Results for elastic constant C11 and elastic constant C12 of crystals of space group P3m1 that contain sulfur

The following table gives the calculated elastic constant C11 and elastic constant C12 of 13 crystals of space group P3m1 that contain sulfur. The calculations were carried out with PET-OMat-S in UPET.

| crystal | C11 (GPa) | C12 (GPa) |
|---|---|---|
| LaLuS3 | 87 | 69 |
| Zn6Te3Se2S | 85 | 33 |
| Zn2CdHgS4 | 85 | 44 |
| Mg2Zn4Te3S3 | 83 | 41 |
| CaZn3SeS3 | 79 | 39 |
| Mg3Hg3SeS5 | 75 | 42 |
| Mg6TeS5 | 74 | 41 |
| Zn2Cd4Se3S3 | 74 | 40 |
| Cd6Te3Se2S | 62 | 29 |
| Hg6Te3Se2S | 58 | 26 |
| Hg4Te2SeS | 55 | 31 |
| Mg2ZnTe2S | 55 | 30 |
| HgPbS2 | 49 | 29 |

A tendency is seen for the elastic constant C11 to increase with the elastic constant C12: crystals with a higher elastic constant C12 mostly show a higher elastic constant C11. The tendency does not hold for Mg3Hg3SeS5 and Zn6Te3Se2S. Here Mg3Hg3SeS5 has the higher elastic constant C12 (42 GPa, against 33 GPa for Zn6Te3Se2S), but its elastic constant C11, 75 GPa, is lower than the 85 GPa found for Zn6Te3Se2S. In the series Zn6Te3Se2S 85 GPa, Cd6Te3Se2S 62 GPa, Hg6Te3Se2S 58 GPa, in which a single element is replaced by the next one down its group, the elastic constant C11 falls at each step. Calculations of this kind do not show whether all of these crystals can be made, and some of them exist only on paper.